Using PBEsol as implemented in VASP, the Poisson's ratio, reflectance at 589 nm and effective hole mass were computed for 14 crystals that contain magnesium. The table summarizes these values.

| crystal | Poisson's ratio | reflectance at 589 nm (%) | hole mass (mₑ) |
|---|---|---|---|
| MgPbP2 (I-42d) | 0.319 | 36 | 0.16 |
| MgSiAs2 (I-42d) | 0.311 | 41 | 0.22 |
| Mg2SiSnAs4 (I-4) | 0.313 | 43 | 0.22 |
| MgGeP2 (I-42d) | 0.308 | 40 | 0.27 |
| MgSiP2 (I-42d) | 0.315 | 33 | 0.34 |
| MgSe (rock salt) | 0.223 | 24 | 0.34 |
| MgPb2SeS2 (I4/mmm) | 0.331 | 44 | 0.36 |
| Mg3ZnSe4 (P-43m) | 0.351 | 21 | 0.41 |
| MgSe (zinc blende) | 0.358 | 18 | 0.49 |
| Mg4SeO3 (Pm-3m) | 0.211 | 14 | 0.62 |
| Mg4GaInAg2S8 (Amm2) | 0.367 | 22 | 0.71 |
| MgO (rock salt) | 0.187 | 8 | 0.84 |
| Mg4ZnCdO6 (P-3m1) | 0.266 | 13 | 1.23 |
| Mg4ZnSnO6 (P-3m1) | 0.297 | 12 | 1.46 |

The highest reflectance at 589 nm in the table belongs to MgPb2SeS2 (44 %), while MgO has the lowest (8 %). In general, the reflectance at 589 nm is lower where the effective hole mass is larger, with some exceptions.

A case that does not fit is that of MgPb2SeS2 and MgPbP2. The effective hole mass is 0.36 mₑ for MgPb2SeS2 and 0.16 mₑ for MgPbP2, and the reflectance at 589 nm is 44 % and 36 %, so the crystal with the larger effective hole mass here has the higher reflectance at 589 nm. Likewise, Mg4GaInAg2S8 has a larger effective hole mass than MgSe (zinc blende) (0.71 mₑ and 0.49 mₑ, respectively), and yet its reflectance at 589 nm is higher, with 22 % compared with 18 %. Averaged over the 4 crystals that contain oxygen, the reflectance at 589 nm is 12 %. For the remaining crystals the mean is 32 %. A calculation of this kind does not reveal whether a crystal can be made. Some of the crystals considered here exist only on paper.